Calculated volume per atom, density and band gap of crystals of space group P4/mmm that contain oxygen

The following table contains calculated volume per atom, density and band gap for 7 crystals of space group P4/mmm that contain oxygen. All calculations used PBE and were run in GPAW 26.7.0. It is well established that PBE tends to give band gaps below the measured ones. As is typical of PBE, the calculated volumes are expected to be a little too large and the densities correspondingly a little too low.

```
crystal     volume per atom (Å³)  density (g/cm³)  band gap (eV)
TiCd2SiO6                  10.59            6.224          0.284
ZrHf3O8                    11.04            9.463          3.512
BaCaTi2O6                  12.42            4.935          1.797
Sr2ScNbO6                  13.56            5.010          0.803
Ba2HfCrO6                  13.72            7.274          0.000
Sr3Fe2CuO6                 13.80            5.354          0.000
BaGeSO2                    16.39            5.552          0.000
```

As a rule, though not in every case, the volume per atom is smaller for crystals whose band gap is larger. BaCaTi2O6 and TiCd2SiO6 provide a counterexample. The band gap of BaCaTi2O6 is larger (1.797 eV against 0.284 eV), but the volume per atom of BaCaTi2O6 is larger (12.42 Å³ against 10.59 Å³).